## Computed band gap, mean nearest-neighbour distance, ionisation energy and electron affinity for films with (101) faces

Listed below are the band gap, mean nearest-neighbour distance, ionisation energy and electron affinity of 7 films with (101) faces, as calculated with PBEsol using GPAW.

```
crystal,crystal structure,film,band gap (eV),mean nearest-neighbour distance (Å),ionisation energy (eV),electron affinity (eV)
SrCaF4(101),P4/mmm,9.7 Å,6.48,2.38,7.813,1.333
SiO2(101),rutile,4.5 Å,5.29,1.62,7.590,2.304
BiAsTeO2(101),–,"8 Å, As at the surface",0.74,2.19,5.337,4.597
Bi2SeO2(101),I4/mmm,11.1 Å,1.32,2.35,4.632,3.314
BaZn2P2(101),I4/mmm,11.4 Å,0.42,2.57,4.595,4.175
Ba3Zn6As4P2(101),–,"12 Å, P at the surface",0.37,2.62,4.364,3.989
Ca4SiGe(101),P4/mmm,8.2 Å,0.76,3.07,2.865,2.102
```

Where the electron affinity is larger, the band gap is mostly smaller. An exception to this trend is BiAsTeO2(101): its electron affinity is larger than that of Ba3Zn6As4P2(101) (4.597 eV vs 3.989 eV), yet its band gap is larger (0.74 eV vs 0.37 eV).